Table: densities of states near the Fermi level of crystals of space group R-3m

For 6 crystals of space group R-3m, the densities of states near the Fermi level were calculated with r2SCAN using VASP, and the results are collected in the table below. Before these calculations, all structures were relaxed using PBEsol. Unlike the other columns, the mean atomic mass was not calculated. It is fixed by the formula of each crystal.

```json
[
  {"crystal": "ZrHfN2", "mean atomic mass (u)": 74, "DOS within 0.2 eV of the Fermi level (states/eV per atom)": 0.300},
  {"crystal": "Cu4Pt", "mean atomic mass (u)": 90, "DOS within 0.2 eV of the Fermi level (states/eV per atom)": 0.316},
  {"crystal": "LuYAg6", "mean atomic mass (u)": 114, "DOS within 0.2 eV of the Fermi level (states/eV per atom)": 0.531},
  {"crystal": "InWO2", "mean atomic mass (u)": 83, "DOS within 0.2 eV of the Fermi level (states/eV per atom)": 0.365},
  {"crystal": "TaBiTe4", "mean atomic mass (u)": 150, "DOS within 0.2 eV of the Fermi level (states/eV per atom)": 0.625},
  {"crystal": "Al4As3", "mean atomic mass (u)": 48, "DOS within 0.2 eV of the Fermi level (states/eV per atom)": 0.234}
]
```

If the crystals are compared in pairs, the one with the higher density of states near the Fermi level usually also has the higher mean atomic mass. The trend does not hold everywhere. Compare InWO2 and Cu4Pt, with a density of states near the Fermi level of 0.365 states/eV per atom and 0.316 states/eV per atom respectively. Although InWO2 has the higher density of states near the Fermi level, its mean atomic mass of 83 u is lower than the 90 u found for Cu4Pt.